Computed minimum direct gaps for a set of crystals that contain germanium

The table lists the minimum direct gaps of 17 crystals that contain germanium, which I calculated with HSEsol in the unnamed plane-wave code. I used structures that had been relaxed beforehand with rVV10. The mean atomic mass requires no calculation beyond the formula itself.

```
crystal            mean atomic mass (u)  minimum direct gap (eV)
GeSnSe2 (Pmc2_1)                   87.3                      1.4
GeCl2 (CdI2 type)                  47.8                      3.4
AlGe2SbTe5 (P3m1)                 103.6                      0.7
Lu2Ge2O5 (P-3m1)                   63.9                      1.6
Ge2Sb2Te5 (P-3m1)                 114.1                      0.6
Ge4TeSeS2 (Pm)                     70.2                      1.2
In2Ge2O5 (P-3m1)                   50.5                      1.1
ScInGeS4 (R3m)                     51.5                      1.6
MgGeO2 (P4/nmm)                    32.2                      3.0
MgHfGe2O5 (P3m1)                   47.6                      2.0
ZnGeO2 (P4/nmm)                    42.5                      2.9
GePbSe2 (P4mm)                    109.4                      1.1
InGe2SbTe5 (P3m1)                 113.3                      0.8
GeSnS4 (P-3m1)                     53.3                      1.8
GePbO2 (P4/nmm)                    78.0                      2.4
GeSnO4 (P-3m1)                     42.6                      3.1
Y2Ge2Te5 (P-3m1)                  106.8                      1.3
```

At the top of the range in minimum direct gap is GeCl2 with 3.4 eV, at the bottom Ge2Sb2Te5 with 0.6 eV. Most crystals with a higher mean atomic mass have a smaller minimum direct gap. GePbO2 and In2Ge2O5 go against this. GePbO2 has the higher mean atomic mass of the two (78.0 u against 50.5 u), but its minimum direct gap of 2.4 eV is larger than the 1.1 eV of In2Ge2O5.